For 19 crystals of three elements, the following table gives the density of states near the Fermi level and formation energy. These values come from calculations with PBEsol, carried out in CP2K. The column for mean atomic mass stands apart from the rest, because it is determined by the formula rather than obtained from the calculations.

| crystal | structure | DOS within 0.2 eV of the Fermi level (states/eV per atom) | mean atomic mass (u) | formation energy (eV/atom) |
|---|---|---|---|---|
| Ti3Co4Cu | R-3m | 0.78 | 55 | −0.3342 |
| IrMoSi | half-Heusler | 0.70 | 105 | −0.2625 |
| Ca3ZnO | Pm-3m | 0.61 | 40 | −1.2386 |
| NbMoN2 | I4_1/amd | 0.58 | 54 | −0.7443 |
| Sr2ZnPt | R3m | 0.56 | 109 | −0.5458 |
| ZrCoGe2 | P4/nmm | 0.56 | 74 | −0.5629 |
| Sc2Pd2Pb | P4/mbm | 0.54 | 102 | −0.7809 |
| TaNbAs2 | Cm | 0.52 | 106 | −0.3539 |
| Al2CoCu | Pmn2_1 | 0.46 | 44 | −0.3128 |
| TiNb2N3 | I4/mmm | 0.46 | 46 | −1.4999 |
| Zr2Mo3N5 | P-6m2 | 0.41 | 54 | −0.9660 |
| In2AuPd2 | P3m1 | 0.39 | 128 | −0.3751 |
| Ta2VC3 | P-3m1 | 0.38 | 75 | −0.6458 |
| MnInH3 | R3m | 0.37 | 35 | 0.1931 |
| Ta3NbC4 | Cmmm | 0.32 | 85 | −0.7159 |
| ZrHf3N4 | R-3m | 0.30 | 85 | −2.0675 |
| Li4RhH4 | I4/m | 0.13 | 15 | −0.4368 |
| Cd5Se4O | I4/mmm | 0.11 | 89 | −0.5157 |
| TaVN2 | Pmm2 | 0.10 | 65 | −1.4212 |

The two ends of the table in density of states near the Fermi level are Ti3Co4Cu, with 0.78 states/eV per atom, and TaVN2, with 0.10 states/eV per atom, the former having the highest density of states near the Fermi level and the latter the lowest density of states near the Fermi level. Comparing the density of states near the Fermi level with the formation energy across the table, we find no consistent pattern connecting them. If we separate out the 3 crystals that contain cobalt, their mean density of states near the Fermi level is 0.60 states/eV per atom, while the others average 0.41 states/eV per atom.